**Table of mean nearest-neighbour distance, minimum direct gap, surface energy and ionisation energy for films that contain caesium**

The table below lists the mean nearest-neighbour distance, minimum direct gap, surface energy and ionisation energy of 9 films that contain caesium, calculated with PBEsol in the unnamed code.

```
crystal            crystal structure    film  mean nearest-neighbour distance (Å)  minimum direct gap (eV)  surface energy (J/m²)  ionisation energy (eV)
Cs2CuAuO2(010)                  C2/m  11.6 Å                                 2.20                      0.9                   0.21                   2.384
Cs3RbI2Br2(10-10)               R-3m   6.0 Å                                 3.46                      3.2                   0.17                   4.838
Cs2TeCl6(111)                  Fm-3m  18.1 Å                                 2.79                      2.7                   0.06                   6.065
Cs4CdAsP(11-20)                  R3m   6.2 Å                                 3.02                      0.5                   0.17                   1.767
CsCl(110)                  CsCl type   8.6 Å                                 3.48                      4.4                   0.17                   5.428
Cs5RbCl6(10-10)                P-3m1   8.4 Å                                 3.19                      3.6                   0.26                   5.380
CsCaBr3(10-10)              P6_3/mmc   6.7 Å                                 3.00                      4.4                   0.07                   6.115
CsCN(010)                       Amm2  11.5 Å                                 1.86                      4.7                   0.13                   5.707
CsAg3S2(100)                    C2/m  21.9 Å                                 2.62                      0.4                   0.48                   4.018
```

At 6.115 eV, the ionisation energy of CsCaBr3(10-10) is the highest in the set. At the other end, Cs4CdAsP(11-20) has an ionisation energy of 1.767 eV. Sorting the table by ionisation energy shows the minimum direct gap generally increasing as well, with some exceptions. Cs2TeCl6(111) and CsCl(110) go against this tendency. Cs2TeCl6(111) has the higher ionisation energy (6.065 eV against 5.428 eV), yet its minimum direct gap is smaller (2.7 eV against 4.4 eV). The 3 crystals that contain chlorine have a mean ionisation energy of 5.624 eV, compared with 4.138 eV for the rest.